Values of minimum direct gaps are given for 18 crystals that contain oxygen. They were obtained from PBE+D3(BJ) calculations run in GPAW 26.7.0. The mean atomic mass is fixed by the formula and does not depend on the calculations.

```
crystal,structure,minimum direct gap (eV),mean atomic mass (u)
P2TeO8,C2/m,1.1,28.87
MgSnO2,Pmm2,1.5,43.75
Bi2SeO5,Aem2,2.9,72.12
AgAuCl2O8,R3m,1.4,41.98
YBiO3,Pmm2,1.8,69.18
VOF3,P-42_1m,3.3,24.79
BaO,NiAs type,2.5,76.66
AgSbO2,P4mm,1.0,65.41
Hf3SnO8,P-3m1,2.4,65.18
Al2SbAsO8,P222,2.6,31.55
MgZnSn2O4,I4mm,1.5,48.89
TiSO,P-4m2,1.0,31.98
Bi4BrCl3O4,Amm2,2.5,90.51
Al2HgSiO6,P-3m1,0.3,37.86
CrO3,Ama2,2.0,25.00
SnSO,P-4m2,0.7,55.59
Si3Bi2O9,P6_3/m,3.5,46.16
Al2AsNO8,P222,2.9,22.57
```

The data show no systematic dependence of minimum direct gap on mean atomic mass.